Logged here are 14 crystals that contain aluminium with their volume per atom, Poisson's ratio, bulk modulus and shear modulus, computed at the PET-OMat-S level using UPET.

| crystal | volume per atom (Å³) | Poisson's ratio | bulk modulus (GPa) | shear modulus (GPa) |
|---|---|---|---|---|
| AlCo4W (F-43m) | 11.80 | 0.310 | 222.59 | 96.58 |
| Sc2AlN3 (P-3m1) | 10.50 | 0.232 | 208.37 | 136.47 |
| Al4Co4NiRu (P4/mmm) | 11.93 | 0.273 | 176.66 | 94.43 |
| Al3CuRu2 (Cmmm) | 13.40 | 0.258 | 169.33 | 97.52 |
| Al2Ni3Cu3 (Pmm2) | 11.78 | 0.338 | 159.13 | 57.72 |
| Sc2Al2GaN5 (Imm2) | 12.38 | 0.305 | 157.97 | 70.67 |
| Al3Ni4Ge (Im-3m) | 12.11 | 0.336 | 156.51 | 57.84 |
| AlNiCu (I4mm) | 12.06 | 0.377 | 148.87 | 39.74 |
| AlFe2Sn (R-3m) | 13.55 | 0.281 | 148.03 | 75.74 |
| Al6Co2Ni (P-31m) | 13.69 | 0.318 | 115.15 | 47.73 |
| AlGa2P2N (I-4m2) | 17.49 | 0.250 | 95.15 | 57.07 |
| Al2CuAgS4 (I-4) | 20.10 | 0.340 | 72.74 | 26.09 |
| Al2Ga2P3Cl3 (C2) | 20.76 | 0.286 | 54.02 | 26.95 |
| Mg3Al (Cu3Au type) | 21.02 | 0.262 | 35.27 | 19.98 |

By and large, the volume per atom falls as the bulk modulus rises. Crystals whose bulk modulus is higher tend to have a volume per atom that is smaller. Al3CuRu2 goes against this: its bulk modulus is higher than that of AlNiCu (169.33 GPa against 148.87 GPa), yet its volume per atom is larger (13.40 Å³ against 12.06 Å³). Bulk modulus runs from 35.27 GPa for Mg3Al up to 222.59 GPa for AlCo4W.